**Results for films that contain antimony: surface energy and mean nearest-neighbour distance**

Using UPET at the PET-OMAD-S level, we calculated the surface energy and mean nearest-neighbour distance of 13 films that contain antimony. The table summarizes the results.

```
crystal           crystal structure    film  surface energy (J/m²)  mean nearest-neighbour distance (Å)
AlInSbN(11-20)                 P3m1   7.8 Å                   0.19                               2.1079
Al2SbAs(11-20)                  R3m  10.5 Å                   0.62                               2.4970
SrAl2InSb(11-20)               P3m1   4.5 Å                   0.53                               2.8360
Bi3SbTe3Se3(010)                 Cm   8.5 Å                   0.39                               2.7406
GaSbP6(11-20)                   R3m  14.5 Å                   0.39                               2.2976
In3Sb2As(11-20)                P3m1   4.5 Å                   0.38                               2.6983
Zr2GaSb(010)                   Amm2   3.9 Å                   1.68                               2.7613
CdSb2(100)                   Pna2_1   5.7 Å                   0.25                               2.7683
Ga3SbAs2(100)                    C2  18.5 Å                   0.55                               2.4785
LiSbTe2(10-10)                P-3m1   7.4 Å                   0.22                               2.8449
AlGa3Sb4(11-20)                P3m1   8.6 Å                   0.50                               2.6279
SrCuSb(11-20)              P6_3/mmc   4.5 Å                   0.80                               2.6595
Zr2Sb(100)                   I4/mmm  10.2 Å                   1.57                               2.8919
```

The data give no clear link between the surface energy and the mean nearest-neighbour distance.